## Calculated minimum direct gaps of crystals of space group P2_1/m that contain oxygen

For 7 crystals of space group P2_1/m that contain oxygen, the minimum direct gaps were calculated with HSE06 using VASP 6.6.1. The results are given in the table. Prior to these calculations, the crystal structures were relaxed with r2SCAN. The column of mean atomic masses follows from the formulas and requires no calculation of the crystals.

```
crystal	mean atomic mass (u)	minimum direct gap (eV)
PbTiO3	60.61	4.1
BaTiO3	46.64	5.8
SrTiO3	36.70	5.9
TiSnO3	42.91	3.3
TaNbO5	50.55	4.3
MgZnCdO3	41.68	2.8
TaVO5	44.56	3.2
```

Among the listed crystals, the minimum direct gap is largest for SrTiO3 (5.9 eV) and smallest for MgZnCdO3 (2.8 eV). In this set of crystals, the minimum direct gap does not follow the mean atomic mass in any clear way. The mean minimum direct gap is 4.8 eV over the 4 entries that contain titanium and 3.4 eV over all other entries.